For 14 crystals of space group P6_3/mmc, we calculated the density and mean nearest-neighbour distance with r2SCAN, using the unnamed plane-wave code, and the results are collected in the table below. Unlike the other columns, the mean atomic mass comes from the formula rather than from the calculations.

| crystal | density (g/cm³) | mean nearest-neighbour distance (Å) | mean atomic mass (u) |
|---|---|---|---|
| ZnPb3 | 10.3 | 3.32 | 171.7 |
| KHgAs | 5.8 | 2.96 | 104.9 |
| HfAg3 | 11.3 | 2.93 | 125.5 |
| AgSiPb | 8.7 | 2.92 | 114.4 |
| Ag3Pd | 10.7 | 2.84 | 107.5 |
| YZnSn | 6.7 | 2.83 | 91.0 |
| CaAgAs | 5.5 | 2.79 | 74.3 |
| Mo3Ge | 9.8 | 2.71 | 90.1 |
| Nb2Al3Cu | 6.1 | 2.62 | 55.1 |
| AgCl | 4.7 | 2.61 | 71.7 |
| Cu | 9.2 | 2.53 | 63.5 |
| MgAgN | 5.7 | 2.29 | 48.7 |
| Ti4AlN3 | 4.8 | 2.18 | 32.6 |
| ZnO | 6.0 | 1.97 | 40.7 |

Crystals with a higher mean atomic mass tend to have a larger mean nearest-neighbour distance as well. The trend does not hold for AgSiPb and KHgAs. Although the mean atomic mass of AgSiPb, 114.4 u, is higher than that of KHgAs, 104.9 u, its mean nearest-neighbour distance is smaller, at 2.92 Å against 2.96 Å. The largest mean nearest-neighbour distance in the table belongs to ZnPb3 (3.32 Å), and the smallest belongs to ZnO (1.97 Å).